We calculate the minimum direct gaps of 6 crystals that contain gallium. We use rev-vdW-DF2 and run the calculations in Quantum ESPRESSO 7.5. The table below shows the results. We take the structures as relaxed with PBEsol. The column of mean atomic mass needs no calculation. The formula determines it.

```
crystal            minimum direct gap (eV)  mean atomic mass (u)
GaAlAs2 (R3m)                          0.9                  61.6
Al3Ga4As7 (P1)                         0.9                  63.2
Al4Ga2As5P (P3m1)                      1.0                  54.4
AlGa2In2P5 (Cm)                        1.3                  55.1
Ga4SeS3 (Pm)                           1.9                  56.8
GaAlN2 (R3m)                           2.7                  31.2
```

The minimum direct gap and the mean atomic mass tend to move in opposite directions. A larger minimum direct gap usually goes with a lower mean atomic mass. An exception is Ga4SeS3 against Al4Ga2As5P: Ga4SeS3 has the larger minimum direct gap of the two (1.9 eV against 1.0 eV), yet its mean atomic mass of 56.8 u is higher than that of Al4Ga2As5P (54.4 u). The 3 crystals that contain arsenic have a mean minimum direct gap of 0.9 eV. The others have a mean of 2.0 eV.